We consider 7 crystals that contain scandium. Their effective hole mass, effective electron mass and band gap were calculated at the r2SCAN level with VASP and are listed in the table. The geometries were taken from a preceding relaxation with PBE. The mean atomic mass in the table is not a result of the calculations but follows directly from the formula.

```
crystal	hole mass (mₑ)	electron mass (mₑ)	band gap (eV)	mean atomic mass (u)
Sc5In2N7 (R-3m)	0.418	0.5	1.16	39
Y3Sc2Al2N7 (R3m)	0.462	0.3	0.55	36
ScBiSeO2 (Cmcm)	0.507	0.6	1.30	73
Sc3In2N5 (I4/mmm)	0.544	0.4	0.88	43
Sc3InN4 (C2/m)	0.608	0.5	1.37	38
KScZr2O6 (Amm2)	1.833	1.7	3.88	36
Sc2AlBiO6 (R32)	3.903	0.9	1.97	42
```

As a rule, though not without exceptions, the crystals with the larger effective electron masses also show the larger band gaps. ScBiSeO2 runs against this trend. Its effective electron mass is larger than that of Sc3InN4 (0.6 mₑ against 0.5 mₑ), yet its band gap is smaller (1.30 eV against 1.37 eV). Of all entries, KScZr2O6 shows the largest effective electron mass and Y3Sc2Al2N7 the smallest, at 1.7 mₑ and 0.3 mₑ respectively.